# Crystals of space group Cm compared by formation energy, shear modulus and volume per atom

Calculations with PET-OMat-S in UPET give the formation energy, shear modulus and volume per atom shown here. The set holds 17 crystals of space group Cm. The mean atomic mass is not a calculated result. It follows from the formula.

| crystal | formation energy (eV/atom) | shear modulus (GPa) | volume per atom (Å³) | mean atomic mass (u) |
|---|---|---|---|---|
| Ta5Nb5Ge6 | −0.4133 | 109.1 | 16.9 | 113 |
| Ga5In2Sb5As2 | −0.1517 | 25.9 | 29.8 | 95 |
| Si4Ge7Pb3 | 0.1875 | 29.4 | 26.2 | 89 |
| TaW3Si7Ge | −0.3034 | 148.2 | 14.1 | 83 |
| TaVH | −0.1391 | 42.2 | 11.4 | 78 |
| GaMo4Se4S4 | −0.6737 | 45.8 | 19.3 | 69 |
| SiGe11 | 0.0063 | 43.8 | 23.6 | 69 |
| AlB6Sb7 | 0.3828 | 63.4 | 19.8 | 67 |
| Si7GeSn4 | 0.1778 | 34.3 | 25.4 | 62 |
| Zn4Al5Au | 0.0000 | 17.1 | 17.6 | 59 |
| Fe3CoNi3 | −0.0064 | 64.2 | 11.2 | 58 |
| Al4In2As3P3 | −0.4242 | 36.8 | 23.9 | 55 |
| Mg3Cd3SeS5 | −1.0089 | 17.8 | 25.2 | 54 |
| SiGe3C | 0.3089 | 60.9 | 17.8 | 52 |
| Ti4Nb4C5 | −0.6659 | 96.6 | 13.0 | 48 |
| Ti2VCr2N5 | −1.0991 | 123.0 | 9.1 | 32 |
| YScAl4N6 | −1.4962 | 83.1 | 12.2 | 27 |

TaW3Si7Ge has the highest shear modulus in the table, at 148.2 GPa. Zn4Al5Au has the lowest shear modulus, at 17.1 GPa. Crystals with a larger volume per atom mostly have a lower shear modulus. The trend is not strict. Al4In2As3P3 goes against this. Its volume per atom is larger than that of Zn4Al5Au, 23.9 Å³ against 17.6 Å³. Yet its shear modulus is higher: 36.8 GPa against 17.1 GPa.